Table of density of states near the Fermi level and degree of spin polarisation near the Fermi level for crystals of space group P4/mmm

The table lists the density of states near the Fermi level and degree of spin polarisation near the Fermi level of 6 crystals of space group P4/mmm, calculated with LDA+U in GPAW. Structures: relaxed with PBEsol prior to these calculations. The mean atomic mass is not a calculated result. It follows from the chemical formula.

```
crystal	DOS within 0.2 eV of the Fermi level (states/eV per atom)	mean atomic mass (u)	degree of spin polarisation (%)
La2AlFeO6	0.038	45.66	6.0
Sr2MnFeO6	0.207	38.20	9.8
La2TiNiO6	0.050	48.04	39.9
FeRuBi2O6	0.384	67.09	5.5
La2NiBiO6	0.096	64.15	4.2
CoRuBi2O6	0.554	67.40	45.2
```

Crystals with a higher mean atomic mass tend to have a higher density of states near the Fermi level. The trend does not hold for La2TiNiO6 relative to Sr2MnFeO6: mean atomic mass 48.04 u against 38.20 u, density of states near the Fermi level 0.050 states/eV per atom against 0.207 states/eV per atom. The crystal with the higher mean atomic mass thus has the lower density of states near the Fermi level. The 3 crystals that contain lanthanum have a mean density of states near the Fermi level of 0.061 states/eV per atom, the remaining ones 0.382 states/eV per atom. The density of states near the Fermi level is highest for CoRuBi2O6 and lowest for La2AlFeO6, at 0.554 states/eV per atom and 0.038 states/eV per atom respectively.